Maximum atomic spin moment, degree of spin polarisation near the Fermi level and density of states near the Fermi level of crystals of three elements

The table below lists the maximum atomic spin moment, degree of spin polarisation near the Fermi level and density of states near the Fermi level of 9 crystals of three elements, calculated with PBEsol in Quantum ESPRESSO 7.5. The crystal structures were relaxed beforehand with PBE. Note on the columns: the mean atomic mass is obtained from the formula, not from the calculations.

| crystal | max. spin moment of an atom (μB) | mean atomic mass (u) | degree of spin polarisation (%) | DOS within 0.2 eV of the Fermi level (states/eV per atom) |
|---|---|---|---|---|
| La2CoO4 (I4/mmm) | 1.596 | 57.25 | 60 | 0.463 |
| VGeO4 (Cmmm) | 0.764 | 31.26 | 90 | 0.511 |
| ZrCrF6 (Fm-3m) | 3.198 | 32.15 | 100 | 0.513 |
| TiTaO4 (Cmmm) | 0.322 | 48.80 | 42 | 0.562 |
| Cr2TeSe (P-3m1) | 3.605 | 77.64 | 49 | 0.562 |
| CaRuO3 (I4/mcm) | 0.891 | 37.83 | 29 | 0.619 |
| CsCuCl3 (P6_3/mmc) | 0.541 | 60.56 | 96 | 0.836 |
| CrFeO3 (R32) | 3.429 | 31.17 | 14 | 0.862 |
| Al5Co3Ru2 (P-6m2) | 0.818 | 51.38 | 12 | 0.908 |

Plotting the degree of spin polarisation near the Fermi level against the maximum atomic spin moment for these entries gives no recognizable trend. The largest maximum atomic spin moment in the table belongs to Cr2TeSe, with 3.605 μB. The smallest belongs to TiTaO4, with 0.322 μB. For the 3 entries that contain chromium, the maximum atomic spin moment averages 3.411 μB. For all other entries it averages 0.822 μB.